**Crystals of four elements: computed formation energy and maximum atomic spin moment**

Calculations with PBE+U, carried out in VASP, give the formation energy and maximum atomic spin moment of the 13 crystals of four elements listed below.

```
crystal	formation energy (eV/atom)	max. spin moment of an atom (μB)
Mg5ZrCr4O15 (Pmm2)	-2.402	2.12
V2FeGe2O8 (P2_1/c)	-2.176	3.73
Li2Nb2Mn2O9 (C2/c)	-2.544	3.87
KZnFeF6 (Imma)	-2.760	4.42
CrCuSi2O6 (C222)	-2.435	3.08
NaVFeF6 (P321)	-2.959	3.79
Li4VCrO6 (C2/c)	-2.410	2.89
VZn4InO7 (P6_3/mmc)	-1.915	1.89
CoAgSi2O6 (C2/c)	-2.245	2.74
Sr2LaVO6 (I4/m)	-3.093	0.00
CrCoGeO4 (Pnma)	-1.830	3.72
Rb2Mn3PdO6 (R3m)	-1.525	3.75
YVRu2O7 (C2/c)	-2.220	1.94
```

At one end of the range lies Rb2Mn3PdO6, with a formation energy of -1.525 eV/atom. At the other lies Sr2LaVO6, with -3.093 eV/atom. No clear relation between maximum atomic spin moment and formation energy appears in this table. For NaVFeF6, the maximum atomic spin moment is 3.79 μB and the formation energy is -2.959 eV/atom. For Rb2Mn3PdO6, the maximum atomic spin moment is nearly the same at 3.75 μB, while the formation energy is clearly different at -1.525 eV/atom.